### The densities of states near the Fermi level of crystals of three elements

This table collects 14 crystals of three elements together with their densities of states near the Fermi level. The values come from calculations with RPBE, run in GPAW. Before these calculations, the crystal structures had been relaxed with a different method, PBE. Unlike the other columns, the mean atomic mass is not calculated from the crystal structure but from the formula alone.

| crystal | structure | DOS within 0.2 eV of the Fermi level (states/eV per atom) | mean atomic mass (u) |
|---|---|---|---|
| Al3B5C | Amm2 | 0.171 | 16.33 |
| Cu5AgSb2 | Amm2 | 0.251 | 83.64 |
| Al3NiAg2 | P4/mmm | 0.278 | 59.23 |
| Al2CuAg | Cm | 0.333 | 56.34 |
| VMoSi4 | Cmmm | 0.359 | 43.21 |
| TaMoN2 | P-3m1 | 0.410 | 76.23 |
| TiMo3N4 | P2/m | 0.452 | 48.97 |
| HfMo3N4 | P2/m | 0.455 | 65.30 |
| ZnCdTe2 | R-3m | 0.459 | 108.25 |
| ZrMo3N4 | P2/m | 0.460 | 54.39 |
| Fe2Co3Cu3 | P-4m2 | 0.682 | 59.89 |
| TiAl2Co | P4/mmm | 0.786 | 40.19 |
| V3C2F | P-4m2 | 0.807 | 32.64 |
| ZrTaMo | Cmmm | 1.156 | 122.71 |

- In this table, the density of states near the Fermi level and the mean atomic mass are not related in any clear way.
- The highest density of states near the Fermi level belongs to ZrTaMo (1.156 states/eV per atom), and the lowest to Al3B5C (0.171 states/eV per atom).
- On average, the density of states near the Fermi level is 0.287 states/eV per atom for the 3 crystals that contain silver and 0.563 states/eV per atom for the remaining ones.
- A similar density of states near the Fermi level does not mean a similar mean atomic mass: TiMo3N4 and ZnCdTe2 have 0.452 states/eV per atom and 0.459 states/eV per atom, but 48.97 u and 108.25 u.